For 7 crystals that contain cobalt, the degree of spin polarisation near the Fermi level, Fermi velocity, maximum atomic spin moment and mean nearest-neighbour distance were calculated with TM in VASP 6.6.1 and collected in the table below.

```
crystal  structure  degree of spin polarisation (%)  mean Fermi velocity (×10⁵ m/s)  max. spin moment of an atom (μB)  mean nearest-neighbour distance (Å)
NbCo2Pt    Heusler                             22.7                             2.4                              1.39                               2.5946
NbCo2Ir    Heusler                             24.8                             2.5                              1.56                               2.5850
MnAlCo2    Heusler                             86.0                             1.6                              2.61                               2.4392
FeCo     CsCl type                             55.5                             4.3                              2.79                               2.4361
CoCu     CsCl type                             61.5                             3.4                              1.53                               2.4199
MnCo2Si    Heusler                            100.0                             5.0                              2.97                               2.4124
CoNi     CsCl type                             77.6                             2.7                              1.80                               2.4041
```

No crystal in the table exceeded NbCo2Pt in mean nearest-neighbour distance, which came to 2.5946 Å, and none fell below CoNi, at 2.4041 Å. The table showed a tendency for crystals of larger mean nearest-neighbour distance to have a lower degree of spin polarisation near the Fermi level.

Not every crystal followed this tendency. MnAlCo2, with a mean nearest-neighbour distance of 2.4392 Å, had a larger mean nearest-neighbour distance than CoCu (2.4199 Å), yet its degree of spin polarisation near the Fermi level of 86.0 % was higher than the 61.5 % of CoCu. For CoCu the mean nearest-neighbour distance came to 2.4199 Å and for MnCo2Si to 2.4124 Å, almost the same, yet the degree of spin polarisation near the Fermi level was 61.5 % for CoCu and 100.0 % for MnCo2Si.